Results: minimum direct gap, electron affinity and ionisation energy of films that contain gallium

This page collects the minimum direct gap, electron affinity and ionisation energy of 10 films that contain gallium, as calculated with PBE+D3(BJ) in GPAW. The crystal structures were relaxed beforehand with PBEsol.

```
crystal           crystal structure    film  minimum direct gap (eV)  electron affinity (eV)  ionisation energy (eV)
GaAlN2(11-20)                  R-3m   8.8 Å                    0.462                    4.19                   4.651
GaSb(110)               zinc blende  17.3 Å                    0.598                    4.01                   4.455
AlGaInSb3(010)                 Imm2   8.9 Å                    0.622                    3.99                   4.615
GaCuSe2(110)                  I-42d   7.9 Å                    1.163                    3.95                   5.109
GaInBiSb(11-20)                 R3m   4.5 Å                    1.194                    3.71                   4.609
GaAgTeSe(11-20)                P3m1   7.7 Å                    1.223                    4.25                   5.348
Al2GaAs2P(11-20)               P3m1   7.9 Å                    1.417                    4.21                   5.340
GaInO3(100)                    C2/m   6.4 Å                    1.989                    4.88                   6.836
Ga2O3(100)                     C2/m  11.9 Å                    2.203                    4.96                   7.157
Al3GaO6(11-20)                  R-3   9.7 Å                    3.102                    4.29                   7.394
```

In this set, GaInBiSb(11-20) has the smallest electron affinity, at 3.71 eV, and Ga2O3(100) the largest electron affinity, at 4.96 eV. Crystals with a larger electron affinity mostly show a higher ionisation energy as well, with some exceptions. Comparing GaSb(110) and GaCuSe2(110) shows an exception. The electron affinity is larger for GaSb(110) (4.01 eV) than for GaCuSe2(110) (3.95 eV). The ionisation energy, however, is lower for GaSb(110) (4.455 eV) than for GaCuSe2(110) (5.109 eV). GaAgTeSe(11-20) and Al3GaO6(11-20) have almost the same electron affinity (4.25 eV and 4.29 eV), but their ionisation energy differs clearly: 5.348 eV against 7.394 eV. Averaged over the 3 entries that contain oxygen, the electron affinity comes to 4.71 eV, against 4.04 eV for the remaining crystals.